Calculations with MACE-MPA-0 in MACE were carried out for 8 crystals of space group C2/m, and the resulting Young's modulus, maximum zone-centre phonon frequency without LO shift, density and Poisson's ratio are collected in the table.

```
crystal     Young's modulus (GPa)  max. phonon at Γ, no LO shift (cm⁻¹)  density (g/cm³)  Poisson's ratio
NbW6                          366                                238.70           17.396             0.32
Ta4Co7Cu                      205                                355.96           12.961             0.35
Ta5WN6                        419                                483.87           15.130             0.33
YIn4N5                        215                                505.32            7.662             0.27
LiPbIO                         18                                539.10            5.494             0.33
In4PIO4                        58                                559.23            5.777             0.35
AlGa2Au3O6                    142                                562.73            9.640             0.33
TaNb3O8                       195                                614.91            6.674             0.36
```

A higher density mostly goes together with a higher Young's modulus in this table. An exception is found for NbW6 and Ta5WN6: NbW6 has the higher density of the two (17.396 g/cm³ against 15.130 g/cm³), yet its Young's modulus is lower (366 GPa against 419 GPa).